# Crystals that contain nitrogen: band gaps

For 10 crystals that contain nitrogen we calculated the band gaps with rev-vdW-DF2, using VASP 6.6.1, and the results are collected in the following table. The crystal structures had been relaxed with PBEsol before these calculations. Note for the mean atomic mass: it comes from the formula alone, not from the calculations.

| crystal | structure | mean atomic mass (u) | band gap (eV) |
|---|---|---|---|
| AlBN2 | Pmc2_1 | 16 | 4.07 |
| Si2GeN4 | P2_1/m | 26 | 3.66 |
| Ge2SiN4 | R3m | 33 | 1.95 |
| Ga2C3N6 | R-3c | 24 | 1.86 |
| Hf3Ge3N8 | P-6 | 62 | 1.57 |
| SiGeSnN4 | Cm | 39 | 1.19 |
| Cd3BN3 | P4/mmm | 56 | 0.00 |
| TaMoN2 | P-3m1 | 76 | 0.00 |
| HfTaN2 | Amm2 | 97 | 0.00 |
| WN | WC type | 99 | 0.00 |

The mean atomic mass and the band gap mostly move in opposite directions here. Not every pair fits. Si2GeN4 has a mean atomic mass of 26 u and Ga2C3N6 one of 24 u, so the mean atomic mass of Si2GeN4 is higher, but the band gap of Si2GeN4 is larger: 3.66 eV, compared with 1.86 eV for Ga2C3N6.